Calculated formation energy and maximum atomic spin moment of crystals of space group P-3m1

The following table gathers 14 crystals of space group P-3m1. For each of them, the formation energy and maximum atomic spin moment were obtained by calculation with PBE+U in VASP.

```
crystal	formation energy (eV/atom)	max. spin moment of an atom (μB)
Gd4Mn2P5	-1.216	6.90
Mn2TlMo4O17	-1.777	2.82
CrTlW2O8	-2.047	2.87
Na2CoO2F	-2.003	0.00
Sr3Fe2TeO9	-2.407	4.19
Sr3Nb2NiO9	-3.030	1.79
Cs2FeCuF6	-2.538	4.33
SrNi2Si2O8	-2.260	2.17
Eu5Nb4O15	-3.254	6.73
Sr5VCr4O14	-2.705	2.84
Ba4SrCr5O14	-2.638	2.87
Na2Mn2Ga2O7	-1.695	3.94
Cs2LiFeF6	-2.973	4.40
Sr3TiV2O9	-3.089	1.78
```

The formation energy spans a range from -3.254 eV/atom for Eu5Nb4O15 up to -1.216 eV/atom for Gd4Mn2P5. If one sorts the table by maximum atomic spin moment, the formation energy shows no clear pattern along the list. Among the 3 crystals that contain manganese, the mean formation energy is -1.563 eV/atom. The remaining crystals have a mean of -2.631 eV/atom.